### Crystals with the spinel structure: lattice parameter a, formation energy and maximum atomic spin moment from calculations

For 10 crystals with the spinel structure we calculated the lattice parameter a, formation energy and maximum atomic spin moment with PBEsol in VASP, and the table collects the results.

| crystal | a (Å) | formation energy (eV/atom) | max. spin moment of an atom (μB) |
|---|---|---|---|
| Cu2SiO4 | 8.1027 | -1.41 | 0.6 |
| Co2GeO4 | 8.2409 | -1.17 | 2.6 |
| Cr2CuO4 | 8.2509 | -1.67 | 2.6 |
| AlFe2O4 | 8.2594 | -1.82 | 3.8 |
| VCr2O4 | 8.3514 | -1.87 | 3.0 |
| In2CuO4 | 8.9215 | -1.23 | 0.6 |
| Cr2CuS4 | 9.6837 | -0.66 | 2.6 |
| Cr2CdS4 | 10.1579 | -0.70 | 2.9 |
| V2HgS4 | 10.2238 | -0.68 | 1.8 |
| Mn2ZnSe4 | 10.4517 | -0.44 | 3.5 |

- The lattice parameter a is largest for Mn2ZnSe4 (10.4517 Å) and smallest for Cu2SiO4 (8.1027 Å).
- As a rough pattern, crystals with a higher formation energy also tend to have a larger lattice parameter a, though not every pair follows it.
- One pair that breaks the pattern is Cu2SiO4 and VCr2O4. The formation energy of Cu2SiO4 is -1.41 eV/atom and that of VCr2O4 is -1.87 eV/atom, yet the lattice parameter a of Cu2SiO4, 8.1027 Å, is smaller than the 8.3514 Å of VCr2O4.
- If we split the table, the 6 crystals that contain oxygen average 8.3545 Å in lattice parameter a, and the others average 10.1293 Å.